**Computed formation energy and volume per atom of crystals of four elements**

The formation energy and volume per atom of 19 crystals of four elements, calculated at the LDA level with VASP, are listed in the table. Mean atomic masses were obtained from the formulae rather than from the calculations.

```
crystal             formation energy (eV/atom)  mean atomic mass (u)  volume per atom (Å³)
BiSbTe2Se (R3m)                         -0.230                   133                 30.00
LaYBi2Se4 (P4/mmm)                      -0.990                   120                 26.49
In5SbAs2P2 (R3m)                        -0.153                    91                 27.58
Si2Ge3Pb2C (Cmm2)                        0.446                    88                 21.98
Mo2TeSeS2 (P3m1)                        -0.751                    77                 19.21
NiPd2PtSi4 (Pm)                         -0.642                    72                 13.79
ZrNbSiGe (Pmm2)                         -0.496                    71                 16.82
AlIn2AsP2 (Imm2)                        -0.323                    66                 23.92
Ag2BiSbO6 (R3)                          -1.063                    64                 13.40
Ba2TaAsO6 (Fm-3m)                       -2.893                    63                 13.76
Ta2VMoSi8 (P4/mmm)                      -0.503                    61                 13.51
LaYTa2O8 (P2)                           -3.644                    60                 12.53
MgZn3PbS5 (R3m)                         -0.858                    59                 21.57
Hf2SiSnO8 (Immm)                        -3.194                    53                 10.93
Na3Ta2SbO9 (P-3m1)                      -2.617                    46                 11.98
Co4NiCuS8 (F-43m)                       -0.687                    44                 13.87
Ti2NbWO8 (Pm)                           -3.031                    42                 10.67
SrCaTi2O6 (P4/mmm)                      -3.561                    32                 11.29
Mg4Si3GeN8 (P1)                         -1.367                    23                 10.70
```

In most cases, the formation energy is higher where the volume per atom is larger. An exception is provided by LaYBi2Se4 and ZrNbSiGe: LaYBi2Se4 has the larger volume per atom (26.49 Å³ against 16.82 Å³), yet its formation energy is lower (-0.990 eV/atom against -0.496 eV/atom). Ba2TaAsO6 and Ta2VMoSi8 have nearly the same volume per atom (13.76 Å³ and 13.51 Å³) but clearly different formation energies (-2.893 eV/atom and -0.503 eV/atom).